I ran PBE calculations in VASP 6.6.1 on 7 crystals of space group Cmc2_1, and the table below collects their net spin moment per atom and density.

| crystal | net moment per atom (μB) | density (g/cm³) |
|---|---|---|
| Co3Rh | 1.45 | 9.8 |
| Co3Ir | 1.32 | 12.8 |
| Co3Ru | 0.99 | 10.0 |
| BaMnF4 | 0.83 | 4.5 |
| BaNiF4 | 0.33 | 5.0 |
| TaVO4 | 0.33 | 6.7 |
| MnS | 0.00 | 3.5 |

Co3Ir has the highest density here (12.8 g/cm³), while MnS has the lowest (3.5 g/cm³). I see a tendency for a larger net spin moment per atom to go with a higher density. It is not without exceptions. BaMnF4 and TaVO4 do not fit the tendency. With 0.83 μB against 0.33 μB, BaMnF4 has the larger net spin moment per atom, while its density of 4.5 g/cm³ is lower than the 6.7 g/cm³ of TaVO4. The crystals that contain cobalt, 3 in number, average 10.9 g/cm³ in density, while the rest average 4.9 g/cm³.